Computed formation energy and volume per atom across crystals of space group Pmc2_1

For 18 crystals of space group Pmc2_1, the formation energy and volume per atom shown below come from calculations with PBE+U, run in VASP 6.6.1. Unlike the other columns, the mean atomic mass needs no calculation, since the formula alone fixes it.

```
crystal     mean atomic mass (u)  formation energy (eV/atom)  volume per atom (Å³)
CaTmMn2O6                     41                       -2.81                 11.09
KVF5                          26                       -3.15                 15.90
CsScV2O7                      36                       -2.70                 13.27
RbNb2CrO7                     40                       -2.68                 14.22
LiLaMn2O6                     35                       -2.40                 11.02
Cs2MnCrF10                    40                       -2.85                 18.50
TiAl2Ni3O8                    29                       -2.41                 10.53
NaScVO4                       26                       -2.93                 11.19
ScCoBO4                       26                       -2.81                 10.60
RbVF5                         33                       -3.17                 17.09
CsVF5                         40                       -3.18                 18.90
Mg3VB2O8                      20                       -2.93                  9.86
Gd2NiPtP2                    105                       -1.25                 18.63
FeAgSnO4                      49                       -1.50                 12.12
ErYFe2O6                      46                       -2.90                 11.45
Eu2Zn3Sn                     103                       -0.40                 24.90
MnInTl4F9                     77                       -2.41                 18.54
K2EuZnSb2                     90                       -0.58                 32.80
```

K2EuZnSb2 tops the list for volume per atom with 32.80 Å³, while Mg3VB2O8 comes last with 9.86 Å³. Where the mean atomic mass is higher, the volume per atom is mostly larger too. Not every pair fits. With a mean atomic mass of 41 u, CaTmMn2O6 is ahead of KVF5 at 26 u, but its volume per atom of 11.09 Å³ is smaller than the 15.90 Å³ of KVF5. On average, the volume per atom comes to 11.54 Å³ for the 10 crystals that contain oxygen, and to 20.66 Å³ for the rest.